The table below gives the maximum shift of a host atom, outward shift of the neighbours and defect formation energy for 14 point defects in crystals that contain niobium, all of them calculated with MACE-MPA-0 in MACE.

| crystal | crystal structure | defect | max. shift of a host atom (Å) | mean outward shift of neighbours (Å) | defect formation energy (eV) |
|---|---|---|---|---|---|
| LuNbO4 | P2/c | Lu vacancy, cell of 23 atoms | 0.9 | 0.29 | 13.085 |
| Y2TaNbO8 | C2 | Y vacancy (site 2 of 2), cell of 23 atoms | 0.8 | 0.24 | 12.525 |
| ScNbC2 | R-3m | Nb vacancy, cell of 27 atoms | 0.1 | 0.14 | 7.380 |
| Li2TaNbO6 | R3 | O vacancy (site 2 of 2), cell of 39 atoms | 0.2 | 0.15 | 5.068 |
| Li2NbBiO6 | R3 | Bi vacancy, cell of 39 atoms | 1.1 | 0.44 | 4.981 |
| YNbO4 | P2_1 | O vacancy (site 1 of 4), cell of 23 atoms | 0.5 | 0.28 | 4.643 |
| Nb2O5 | – | O vacancy (site 4 of 5), sheet, cell of 27 atoms | 0.2 | 0.24 | 4.430 |
| Ta2Nb2C3 | R3m | Ta vacancy (3-fold site), cell of 27 atoms | 0.1 | 0.00 | 4.202 |
| TaNbC2 | P4/mmm | Nb vacancy, cell of 31 atoms | 0.0 | 0.03 | 4.043 |
| K2TaNbO6 | Fm-3m | K vacancy, cell of 39 atoms | 0.2 | 0.02 | 3.282 |
| Cs3NbO8 | I-42m | Cs vacancy (8-fold site), cell of 47 atoms | 0.1 | 0.06 | 2.780 |
| ScNbInC | P6_3mc | Nb-on-In antisite, cell of 32 atoms | 0.0 | -0.01 | 1.250 |
| Nb2Al3Ni | P6_3/mmc | Al-on-Nb antisite, cell of 36 atoms | 0.0 | 0.02 | 1.208 |
| TaNbN2 | Pmm2 | Ta-on-Nb antisite, cell of 32 atoms | 0.0 | -0.02 | -0.050 |

On the whole, the defect formation energy rises with the outward shift of the neighbours: where the outward shift of the neighbours is larger, the defect formation energy is mostly higher too. An exception is the Bi vacancy in Li2NbBiO6: its outward shift of the neighbours of 0.44 Å is larger than that of the Y vacancy in Y2TaNbO8 (0.24 Å), but its defect formation energy is lower, 4.981 eV compared with 12.525 eV. I also find the opposite behaviour for the O vacancy in YNbO4 and the Nb vacancy in ScNbC2, where the larger outward shift of the neighbours belongs to the O vacancy in YNbO4 (0.28 Å, compared with 0.14 Å for the Nb vacancy in ScNbC2) but the defect formation energy of the O vacancy in YNbO4, 4.643 eV, is lower than the 7.380 eV obtained for the Nb vacancy in ScNbC2.

I considered neutral defects only, with energies given relative to the pure elements as the reservoirs for added or removed atoms.